Table of lattice parameter b, volume per atom and density for crystals of space group Pmma

This table covers 7 crystals of space group Pmma. Listed are lattice parameter b, volume per atom and density, calculated at the PBEsol level with ABINIT. Mean atomic mass is taken from the formula and is not an output of the calculations.

| crystal | mean atomic mass (u) | b (Å) | volume per atom (Å³) | density (g/cm³) |
|---|---|---|---|---|
| Pb2SO | 115.61 | 3.7940 | 21.091 | 9.1 |
| Ba2SO | 80.68 | 4.0525 | 25.364 | 5.3 |
| Se | 78.97 | 2.7768 | 21.865 | 6.0 |
| Sr2SO | 55.82 | 3.8211 | 21.269 | 4.4 |
| ZrTiO4 | 33.85 | 3.8726 | 12.722 | 4.4 |
| Ca2SO | 32.05 | 3.5979 | 17.808 | 3.0 |
| SiC | 20.05 | 3.1063 | 10.575 | 3.1 |

Density generally follows mean atomic mass: crystals whose mean atomic mass is higher mostly have a higher density. An exception: Ba2SO has a mean atomic mass of 80.68 u against 78.97 u for Se, so the higher value, but a density of 5.3 g/cm³ against 6.0 g/cm³, which is lower. Ba2SO has the heavier atoms, yet it is less dense than Se. The reason is the volume per atom: 25.364 Å³ for Ba2SO against 21.865 Å³ for Se. Of all entries, Pb2SO shows the highest density and Ca2SO the lowest: 9.1 g/cm³ against 3.0 g/cm³.